### Table of band gap and surface energy for a set of films that contain copper

The table below lists the band gap and surface energy of 15 films that contain copper, as calculated with HSE06 in the unnamed plane-wave code.

```
crystal            crystal structure    film  band gap (eV)  surface energy (J/m²)
CuGe2As3(010)                     Cc  17.8 Å          0.000                    0.7
Al2CuAgTe4(100)                I-42m  15.2 Å          1.289                    0.7
HfCu2Se3(110)                   C2/m  11.2 Å          1.728                    0.5
AlCu2BS4(100)                    I-4  10.1 Å          1.770                    1.1
Cu2GeSe2S(100)                Cmc2_1   5.8 Å          1.867                    0.2
Sr2ZnCu2S2O2(100)             I4/mmm   7.9 Å          1.887                    0.8
CuBSe2(110)                    I-42d   9.3 Å          2.194                    0.3
Mg2InCuS4(100)                 I-42m   8.4 Å          2.336                    1.1
CaCu2S2(11-20)                 P-3m1   3.8 Å          2.382                    0.5
Cu2SiS3(110)                  Cmc2_1  10.9 Å          2.542                    0.4
AlCuO2(10-10)               P6_3/mmc  12.3 Å          2.869                    1.0
Nb2Cu3O8(001)                    P-1  11.5 Å          3.007                    0.8
CuWO4(001)                      P2/c  10.0 Å          3.015                    0.9
CuScO2(11-20)                   R-3m   9.6 Å          3.603                    1.1
Ba2CuP2O8(001)                  C2/m   6.6 Å          3.654                    0.3
```

No clear relation between band gap and surface energy is apparent in this table. Cu2GeSe2S(100) and Sr2ZnCu2S2O2(100) show that a similar band gap need not imply a similar surface energy: their band gaps are 1.867 eV and 1.887 eV, their surface energies 0.2 J/m² and 0.8 J/m². A distinction can be drawn between the 3 crystals that contain selenium, with a mean surface energy of 0.3 J/m², and the rest, with 0.8 J/m².